The table lists the maximum atomic spin moment and gap between filled and empty levels of 10 point defects in crystals that contain strontium. We calculate all values with PBE in CP2K 2026.2.

| crystal | crystal structure | defect | max. spin moment of an atom (μB) | gap between filled and empty levels (eV) |
|---|---|---|---|---|
| SrZrO3 | cubic perovskite | 8.33% N | 0.7 | 0.000 |
| SrMg2N2 | P-3m1 | C-doped, cell of 30 atoms | 0.7 | 0.000 |
| Sr2CaO3 | P-3m1 | 8.33% N, −2.4% biaxial strain in the (0001) plane | 0.9 | 0.000 |
| Ba3SrNb2O9 | P-3m1 | Ti-doped, cell of 30 atoms | 0.2 | 0.000 |
| SrZrNb2O8 | C2 | Zr interstitial, cell of 25 atoms | 0.7 | 0.053 |
| BaSr2P2O8 | R-3m | Y-doped, cell of 26 atoms | 0.9 | 0.163 |
| Sr2LiCoN2 | P4_2/mnm | Na-doped, cell of 24 atoms | 1.7 | 0.425 |
| SrMn2O4 | I4_1/a | O vacancy (site 2 of 2), cell of 27 atoms | 4.3 | 0.613 |
| Ba2SrZr2SnO9 | Cmmm | N-doped, cell of 30 atoms | 0.9 | 0.648 |
| Ba2SrTi3O9 | Cm | Fe-doped, cell of 30 atoms | 3.6 | 1.225 |

A larger maximum atomic spin moment mostly goes with a larger gap between filled and empty levels in this set. Sr2CaO3 with 8.33% N and the Zr interstitial in SrZrNb2O8 illustrate a departure: the maximum atomic spin moment is 0.9 μB for Sr2CaO3 with 8.33% N and 0.7 μB for the Zr interstitial in SrZrNb2O8, but the gap between filled and empty levels of Sr2CaO3 with 8.33% N (0.000 eV) is smaller than that of the Zr interstitial in SrZrNb2O8 (0.053 eV). Another exception involves N-doped Ba2SrZr2SnO9 and Na-doped Sr2LiCoN2. Here Na-doped Sr2LiCoN2 shows the larger maximum atomic spin moment, 1.7 μB against 0.9 μB, and nevertheless a smaller gap between filled and empty levels, 0.425 eV against 0.648 eV for N-doped Ba2SrZr2SnO9.